## Results for crystals of three elements, density and density of states near the Fermi level

For 19 crystals of three elements, the density and density of states near the Fermi level were computed with MS2 in VASP. The table shows them. The mean atomic mass is not an output of the calculations but is fixed by the formula.

| crystal | density (g/cm³) | mean atomic mass (u) | DOS within 0.2 eV of the Fermi level (states/eV per atom) |
|---|---|---|---|
| AlSbP2 (R3m) | 3.311 | 52.7 | 0.065 |
| Li2MgIn (Heusler) | 3.454 | 38.3 | 0.301 |
| Ti3AlB (Pm-3m) | 3.911 | 36.3 | 0.570 |
| Sc3InB (Pm-3m) | 4.209 | 52.1 | 0.866 |
| Sc3SnC (Pm-3m) | 4.749 | 53.1 | 0.487 |
| Sc3PbB (Pm-3m) | 5.714 | 70.6 | 0.230 |
| CdSnSe2 (P4/mmm) | 6.604 | 97.3 | 0.188 |
| TiWO4 (I-4m2) | 7.495 | 49.3 | 0.301 |
| Ni2SiGe (Pmm2) | 7.540 | 54.5 | 0.288 |
| CuBiH4 (R-3m) | 7.616 | 46.1 | 0.246 |
| Nb4As2O (P-6m2) | 7.718 | 76.8 | 0.317 |
| NbWO4 (I-4m2) | 8.329 | 56.8 | 0.237 |
| ScHf2Nb (Pmm2) | 9.741 | 123.7 | 0.857 |
| NiAg2Sn (Heusler) | 10.062 | 98.3 | 0.480 |
| HfMoSi (P-62m) | 10.336 | 100.8 | 0.985 |
| TaAlRu2 (Heusler) | 11.845 | 102.5 | 0.028 |
| Hf2CN (R-3m) | 13.437 | 95.7 | 0.216 |
| PdIrGe (P-62m) | 13.873 | 123.8 | 0.659 |
| Ta2RuRe (Heusler) | 17.183 | 162.3 | 0.618 |

Ta2RuRe has the highest density in the table (17.183 g/cm³). The lowest density belongs to AlSbP2 (3.311 g/cm³). On the whole, the mean atomic mass is higher where the density is higher. CuBiH4 and Sc3SnC go against this. The density of CuBiH4 is higher (7.616 g/cm³ against 4.749 g/cm³), but its mean atomic mass is lower (46.1 u against 53.1 u). The heavier atoms of Sc3SnC are outweighed by the room they take up: 18.572 Å³ per atom, against 10.050 Å³ for CuBiH4. Because density is mean atomic mass divided by volume per atom, Sc3SnC ends up the less dense crystal. Of the crystals, 3 contain boron. Their mean density is 4.611 g/cm³, that of the others 8.956 g/cm³.